The 7 crystals of space group Pm that contain carbon in the following table were each treated with r2SCAN in the unnamed plane-wave code, and the table shows the calculated mean nearest-neighbour distance, effective hole mass and lattice parameter b.

| crystal | mean nearest-neighbour distance (Å) | hole mass (mₑ) | b (Å) |
|---|---|---|---|
| SiC3N4 | 1.489 | 0.688 | 2.486 |
| Si3CN4 | 1.634 | 0.609 | 2.778 |
| Si7GeC8 | 1.887 | 0.674 | 3.096 |
| Si7SnC8 | 1.893 | 0.661 | 3.135 |
| ZrSi7C8 | 1.895 | 1.104 | 3.138 |
| Si7PbC8 | 1.896 | 0.613 | 3.148 |
| Si4GeSnC2 | 2.048 | 0.246 | 3.611 |

At the top of the range for lattice parameter b is Si4GeSnC2, with 3.611 Å. At the bottom is SiC3N4, with 2.486 Å. In this table the mean nearest-neighbour distance and the lattice parameter b rank the crystals identically, with no exceptions. The series Si7GeC8 3.096 Å, Si7SnC8 3.135 Å, Si7PbC8 3.148 Å differs in one element only, taken successively down its group. Along it, the lattice parameter b rises each time.